**Overview of band gaps in crystals of space group P6_3/mmc**

For 6 crystals of space group P6_3/mmc, the band gaps were calculated with revPBE in GPAW 26.7.0. The results are given below. Before the present calculations, each structure was relaxed with rev-vdW-DF2. Mean atomic masses are taken from the chemical formulas, not from the calculations.

<table>
<tr><th>crystal</th><th>band gap (eV)</th><th>mean atomic mass (u)</th></tr>
<tr><td>AlN</td><td>2.0</td><td>20.5</td></tr>
<tr><td>GaN</td><td>1.5</td><td>41.9</td></tr>
<tr><td>FeTe2</td><td>0.0</td><td>103.7</td></tr>
<tr><td>MoTe2</td><td>0.8</td><td>117.0</td></tr>
<tr><td>HfTe2</td><td>0.0</td><td>144.6</td></tr>
<tr><td>ReTe2</td><td>0.0</td><td>147.1</td></tr>
</table>

There is an inverse tendency: where the mean atomic mass is higher, the band gap is usually smaller. The tendency does not hold for MoTe2 and FeTe2. Although MoTe2 has a higher mean atomic mass (117.0 u against 103.7 u), its band gap is larger (0.8 eV against 0.0 eV).